# Computed minimum optical phonon frequency and elastic constant C44 for crystals of two elements

The table below lists 8 crystals of two elements with their minimum optical phonon frequency and elastic constant C44, all calculated with rigid-ion Morse in LAMMPS 22 Jul 2025.

| crystal | structure | min. optical phonon at Γ (cm⁻¹) | C44 (GPa) |
|---|---|---|---|
| TiO2 | I4_1/amd | 258.05 | 74.2 |
| SnO2 | P4_2/mnm | 171.35 | 125.5 |
| SiO2 | P3_221 | 166.21 | 49.4 |
| SiO2 | P3_121 | 166.20 | 49.4 |
| MgO | wurtzite | 160.10 | 40.8 |
| ZrO2 | P4_2/mnm | 145.42 | 119.2 |
| TiO2 | P3_121 | 23.93 | 11.6 |
| Cu2O | Pn-3m | -32.34 | 19.6 |

There is a tendency for the elastic constant C44 to be higher where the minimum optical phonon frequency is higher. The trend breaks for SiO2 (P3_221) and ZrO2. Although SiO2 (P3_221) has the higher minimum optical phonon frequency of the two (166.21 cm⁻¹ and 145.42 cm⁻¹), its elastic constant C44 is lower, at 49.4 GPa against 119.2 GPa. The extremes of the elastic constant C44 are SnO2 at 125.5 GPa and TiO2 (P3_121) at 11.6 GPa.

In the phonon table, a negative frequency stands for an imaginary one. Any imaginary mode means the structure is not stable in this form.